This table gives calculated mean nearest-neighbour distance, formation energy and band gap of 10 crystals that contain yttrium. The calculations were done with PBEsol in VASP 6.6.1.

| crystal | mean nearest-neighbour distance (Å) | formation energy (eV/atom) | band gap (eV) |
|---|---|---|---|
| LuYMg6 (P4/mmm) | 3.24 | -0.0391 | 0.00 |
| RbYCdAs2 (Cmc2_1) | 2.89 | -0.6884 | 0.78 |
| GdYP2 (R-3m) | 2.81 | -1.6600 | 0.00 |
| YSc3P4 (R-3m) | 2.66 | -1.5632 | 0.00 |
| YScN2 (Fd-3m) | 2.31 | -1.9388 | 0.00 |
| YSc4N5 (R-3m) | 2.27 | -2.0168 | 0.00 |
| YSc4N5 (I4/mmm) | 2.21 | -2.0024 | 0.00 |
| Y2Sc6AlGaN10 (P1) | 2.17 | -1.6856 | 0.28 |
| LuY2ScO6 (R3) | 2.15 | -3.5704 | 4.25 |
| LaY3Sc4O12 (Pm) | 2.12 | -3.6538 | 4.27 |

At 3.24 Å, the mean nearest-neighbour distance of LuYMg6 is the largest in the table. At 2.12 Å, that of LaY3Sc4O12 is the smallest. A higher formation energy tends to come with a larger mean nearest-neighbour distance.

The trend does not always hold. Y2Sc6AlGaN10 has a higher formation energy than YSc4N5 (R-3m) (-1.6856 eV/atom against -2.0168 eV/atom), yet its mean nearest-neighbour distance is smaller: 2.17 Å compared with 2.27 Å. GdYP2 and Y2Sc6AlGaN10 nearly match in formation energy (-1.6600 eV/atom and -1.6856 eV/atom), whereas their mean nearest-neighbour distances stand clearly apart at 2.81 Å and 2.17 Å.

Measured band gaps are usually larger than those calculated with PBEsol.